**A table of Poisson's ratio, elastic constant C33 and lattice parameter a for crystals of space group P6/mmm that contain palladium**

Here are the Poisson's ratio, elastic constant C33 and lattice parameter a I calculated for 6 crystals of space group P6/mmm that contain palladium, using PBEsol as implemented in VASP.

| crystal | Poisson's ratio | C33 (GPa) | a (Å) |
|---|---|---|---|
| BaPd5 | 0.3224 | 227 | 5.468 |
| LaAl3Pd2 | 0.2852 | 215 | 5.464 |
| SrPd5 | 0.3117 | 249 | 5.362 |
| LaPd5 | 0.3393 | 243 | 5.297 |
| CaPd5 | 0.3078 | 268 | 5.256 |
| NiPd | 0.3520 | 287 | 4.887 |

Of all the crystals in the table, BaPd5 has the largest lattice parameter a, at 5.468 Å, while NiPd has the smallest, at 4.887 Å. The lattice parameter a and the elastic constant C33 broadly run against each other here, so that a larger lattice parameter a usually comes with a lower elastic constant C33. BaPd5 and LaAl3Pd2 go against the trend. With a lattice parameter a of 5.468 Å, BaPd5 lies above LaAl3Pd2 at 5.464 Å, while its elastic constant C33 is higher, at 227 GPa against 215 GPa. Take CaPd5 5.256 Å, SrPd5 5.362 Å, BaPd5 5.468 Å, where one element moves down its group and the rest stay the same. The lattice parameter a goes up at every step.